PBEsol calculations in VASP give the density, mean nearest-neighbour distance and formation energy of the 13 crystals that contain hafnium listed here. The mean atomic mass follows directly from each formula.

```
crystal      structure  density (g/cm³)  mean atomic mass (u)  mean nearest-neighbour distance (Å)  formation energy (eV/atom)
ZrHf3NbC3N2       Imm2             11.1                  78.4                               2.2456                       -1.34
Zr3HfSi4            Pm              6.8                  70.6                               2.5833                       -1.00
HfTlCu3Se4       P-43m              6.5                  98.8                               2.5390                       -0.39
Hf2Ti3O10         C2/m              7.5                  44.0                               2.0234                       -3.17
HfGa2MoO8           Cm              5.9                  45.2                               1.8705                       -2.33
HfTiTa2N4         P2/m             12.8                  80.5                               2.1712                       -1.54
HfB2            P6/mmm             11.4                  66.7                               2.0356                       -1.09
HfAl8Co4        I4/mmm              6.0                  48.5                               2.5010                       -0.51
Zr5Hf5Pt6         Amm2             13.7                 157.4                               2.7541                       -0.85
HfNb5Ge3C3        P3m1              7.3                  74.7                               2.2666                        0.17
Zr2Hf2TiN5        Immm              9.8                  65.7                               2.2173                       -1.94
ZrHf2TaN4         R-3m             12.7                  85.6                               2.2243                       -1.76
HfGe3O8           C2/m              7.2                  43.7                               1.9128                       -2.19
```

Crystals with a larger mean nearest-neighbour distance mostly have a higher formation energy as well. One exception is Zr3HfSi4. Its mean nearest-neighbour distance is larger than that of HfNb5Ge3C3, 2.5833 Å against 2.2666 Å, but its formation energy is lower, -1.00 eV/atom against 0.17 eV/atom. The mean nearest-neighbour distance hardly differs between ZrHf3NbC3N2 (2.2456 Å) and HfNb5Ge3C3 (2.2666 Å), while the formation energy does (-1.34 eV/atom against 0.17 eV/atom). The largest mean nearest-neighbour distance in the table belongs to Zr5Hf5Pt6, 2.7541 Å, the smallest to HfGa2MoO8, 1.8705 Å.